Lattice parameter b, band gap and lattice parameter a of crystals of space group P2_1

Here 7 crystals of space group P2_1 appear with their lattice parameter b, band gap and lattice parameter a, each computed with LDA using VASP.

```
crystal	b (Å)	band gap (eV)	a (Å)
Cr2AlBi	5.055	0.00	4.921
NiRuSi2	4.580	0.00	4.536
GaFe2As	4.540	0.00	4.541
Zr2TeSO2	5.791	1.40	5.810
ScGaInN3	5.312	2.21	5.862
ZrTiO4	5.030	2.56	4.907
ZrGeO4	4.810	3.38	4.934
```

ScGaInN3 has the largest lattice parameter a in the table, 5.862 Å, and NiRuSi2 the smallest, 4.536 Å. Crystals with a larger lattice parameter b mostly have a larger lattice parameter a as well. Cr2AlBi breaks the pattern relative to ZrGeO4. Its lattice parameter b is larger (5.055 Å against 4.810 Å), and still its lattice parameter a is smaller (4.921 Å against 4.934 Å).